Using r2SCAN in VASP, we obtained the maximum atomic spin moments of 12 crystals of space group R-3m that contain cobalt. The table shows them. Structural relaxation was done separately, with PBEsol. The mean atomic mass comes from the chemical formula, not from the calculations.

| crystal | mean atomic mass (u) | max. spin moment of an atom (μB) |
|---|---|---|
| CoPt | 127.01 | 2.017 |
| CoNi | 58.81 | 1.875 |
| YCo3 | 66.43 | 1.678 |
| Co3Sn2 | 82.84 | 1.427 |
| Mn2Fe3Co3 | 56.78 | 3.035 |
| CoNiO2 | 37.41 | 2.547 |
| CoPd | 82.68 | 2.077 |
| CoO | 37.47 | 2.509 |
| CoNi2Pt | 92.85 | 1.975 |
| Co5Cu3 | 60.66 | 1.905 |
| TaNbCo4 | 84.93 | 1.419 |
| Al3Co | 34.97 | 0.993 |

In this table, maximum atomic spin moment and mean atomic mass show no clear relation. In the series CoNi 1.875 μB, CoPd 2.077 μB, CoPt 2.017 μB, one element moves down its group. The maximum atomic spin moment does not change in one direction.